The table lists 15 crystals that contain magnesium with their minimum direct gaps, calculated with TPSS in VASP. Relaxation of the structures had been done with PBE in advance. Values of mean atomic mass follow directly from the chemical formula.

```json
[
  {"crystal": "MgSiN2", "structure": "I-42d", "mean atomic mass (u)": 20.10, "minimum direct gap (eV)": 3.689},
  {"crystal": "Mg3Al2N4", "structure": "C2/c", "mean atomic mass (u)": 20.32, "minimum direct gap (eV)": 2.679},
  {"crystal": "MgZnAl4O8", "structure": "F-43m", "mean atomic mass (u)": 23.26, "minimum direct gap (eV)": 4.395},
  {"crystal": "MgTi2O5", "structure": "Cmcm", "mean atomic mass (u)": 25.00, "minimum direct gap (eV)": 2.934},
  {"crystal": "Mg2TiGeO6", "structure": "R3", "mean atomic mass (u)": 26.51, "minimum direct gap (eV)": 3.364},
  {"crystal": "MgSnO3", "structure": "R-3", "mean atomic mass (u)": 38.20, "minimum direct gap (eV)": 2.869},
  {"crystal": "MgZn2SnO4", "structure": "P-42m", "mean atomic mass (u)": 42.22, "minimum direct gap (eV)": 0.968},
  {"crystal": "Mg2HfSn2O8", "structure": "C2/m", "mean atomic mass (u)": 45.58, "minimum direct gap (eV)": 2.446},
  {"crystal": "MgCdSn2O6", "structure": "R3", "mean atomic mass (u)": 47.01, "minimum direct gap (eV)": 1.785},
  {"crystal": "MgCdW2O8", "structure": "P2", "mean atomic mass (u)": 52.70, "minimum direct gap (eV)": 3.096},
  {"crystal": "MgHgW2O8", "structure": "P2", "mean atomic mass (u)": 60.05, "minimum direct gap (eV)": 2.575},
  {"crystal": "Mg3Zn5Se7S", "structure": "Pm", "mean atomic mass (u)": 61.54, "minimum direct gap (eV)": 1.808},
  {"crystal": "MgCdSeS", "structure": "Pmm2", "mean atomic mass (u)": 61.94, "minimum direct gap (eV)": 1.759},
  {"crystal": "MgMoPb2O6", "structure": "I4/m", "mean atomic mass (u)": 63.06, "minimum direct gap (eV)": 2.027},
  {"crystal": "Mg2Cd3TeSe4", "structure": "Cm", "mean atomic mass (u)": 82.93, "minimum direct gap (eV)": 1.259}
]
```

The mean atomic mass and the minimum direct gap tend to move in opposite directions. Against the tendency, the minimum direct gap of MgMoPb2O6 is larger than that of MgZn2SnO4 (2.027 eV against 0.968 eV), although MgMoPb2O6 has the higher mean atomic mass (63.06 u against 42.22 u). Of all entries, the minimum direct gap is largest for MgZnAl4O8, at 4.395 eV, and smallest for MgZn2SnO4, at 0.968 eV.